Results for films with (11-20) faces: surface energy and mean nearest-neighbour distance

Listed below are the surface energy and mean nearest-neighbour distance of 8 films with (11-20) faces. All values were calculated at the PET-MAD-S 1.6 level, with UPET used throughout.

\begin{tabular}{lrrrr}
\hline
crystal & crystal structure & film & surface energy (J/m²) & mean nearest-neighbour distance (Å) \\
\hline
ZrNbC2(11-20) & R-3m & 8.1 Å & 3.4 & 2.1822 \\
TiAlMoC(11-20) & P-3m1 & 4.5 Å & 2.6 & 2.1998 \\
TaNbC2(11-20) & P-6m2 & 3.7 Å & 2.6 & 2.0633 \\
ZnSnAs2(11-20) & P3m1 & 8.4 Å & 0.6 & 2.4910 \\
AlGa2In2Sb5(11-20) & R3m & 4.5 Å & 0.4 & 2.6687 \\
AlInSbAs(11-20) & R3m & 4.4 Å & 0.4 & 2.5198 \\
InCuSeS(11-20) & R3m & 4.0 Å & 0.3 & 2.3380 \\
Mg2ZnHgTe4(11-20) & R3m & 11.4 Å & 0.3 & 2.7158 \\
\hline
\end{tabular}

Where the surface energy is higher, the mean nearest-neighbour distance is mostly smaller. A departure from this tendency is seen for AlGa2In2Sb5(11-20) and InCuSeS(11-20). Although the surface energy of AlGa2In2Sb5(11-20) (0.4 J/m²) is higher than that of InCuSeS(11-20) (0.3 J/m²), its mean nearest-neighbour distance is larger, at 2.6687 Å against 2.3380 Å. The 3 crystals that contain carbon have a mean surface energy of 2.9 J/m², while the mean for the others is 0.4 J/m².